I calculated the energy above the bulk, mean nearest-neighbour distance, ionisation energy and band gap of 8 single layers with rev-vdW-DF2 in Quantum ESPRESSO, and the table below lists the results.

| crystal | energy above the bulk (J/m²) | mean nearest-neighbour distance (Å) | ionisation energy (eV) | band gap (eV) |
|---|---|---|---|---|
| SnPbBr4 | 0.177 | 3.0201 | 6.67 | 2.244 |
| ZrHfSe3S | 0.312 | 2.6174 | 5.86 | 0.499 |
| As2Se3 | 0.400 | 2.5318 | 5.36 | 0.747 |
| Hf3TiS8 | 0.328 | 2.4896 | 6.41 | 0.770 |
| TlF | 0.224 | 2.4583 | 5.94 | 3.605 |
| PtSeS | 0.382 | 2.4359 | 6.09 | 1.427 |
| TlGeF3 | 0.239 | 2.0661 | 6.46 | 4.362 |
| SiC | 0.451 | 1.7886 | 5.16 | 2.514 |

I see the ionisation energy and the energy above the bulk moving in opposite directions in most cases: a crystal with a higher ionisation energy usually has a lower energy above the bulk. An exception I find is Hf3TiS8, whose ionisation energy (6.41 eV) is higher than that of TlF (5.94 eV) while its energy above the bulk (0.328 J/m²) is higher than that of TlF (0.224 J/m²). Another case that does not fit is PtSeS compared with ZrHfSe3S. The ionisation energy of PtSeS is higher (6.09 eV for PtSeS, 5.86 eV for ZrHfSe3S), while its energy above the bulk is higher (0.382 J/m² for PtSeS, 0.312 J/m² for ZrHfSe3S). The ionisation energy ranges from 5.16 eV for SiC to 6.67 eV for SnPbBr4.